# Mean nearest-neighbour distance and density across crystals that contain nitrogen

Below are mean nearest-neighbour distance and density of 8 crystals that contain nitrogen. None of the values is measured. They were computed in VASP 6.6.1 with r2SCAN+rVV10. The formula determines the mean atomic mass. No calculation was involved.

| crystal | structure | mean nearest-neighbour distance (Å) | mean atomic mass (u) | density (g/cm³) |
|---|---|---|---|---|
| Al3In2As4N | R3m | 2.34 | 62 | 4.681 |
| YSc2InN4 | P2/m | 2.29 | 44 | 5.808 |
| ScInN2 | Pmmn | 2.25 | 47 | 6.493 |
| ScAuIN | R3m | 2.49 | 96 | 8.353 |
| GaP2N3 | Cmcm | 1.73 | 29 | 4.354 |
| W3Mo5N8 | Cm | 2.15 | 71 | 11.738 |
| InB2N3 | C2/m | 1.55 | 30 | 4.759 |
| Zr3Hf3CN5 | P2/m | 2.26 | 74 | 10.374 |

For density, W3Mo5N8 leads with 11.738 g/cm³. GaP2N3 comes last with 4.354 g/cm³. The trend is positive. A higher mean atomic mass usually comes with a higher density. Compare Al3In2As4N with YSc2InN4. The mean atomic mass of Al3In2As4N is higher, at 62 u against 44 u. The density of Al3In2As4N is lower, at 4.681 g/cm³ against 5.808 g/cm³. This breaks the trend. Al3In2As4N is the less dense crystal. Its mean atomic mass is higher than that of YSc2InN4. The cause is volume. Al3In2As4N has 22.144 Å³ per atom, YSc2InN4 only 12.497 Å³. Density follows from mean atomic mass over volume per atom. One more case is ScAuIN against W3Mo5N8. For mean atomic mass, ScAuIN has 96 u and W3Mo5N8 has 71 u. For density, ScAuIN has 8.353 g/cm³ and W3Mo5N8 has 11.738 g/cm³. ScAuIN thus combines the higher mean atomic mass with the lower density. ScAuIN falls below W3Mo5N8 in density. It does so with the heavier atoms. The explanation is volume per atom: 19.026 Å³ for ScAuIN, 10.109 Å³ for W3Mo5N8. Density is mean atomic mass divided by that volume.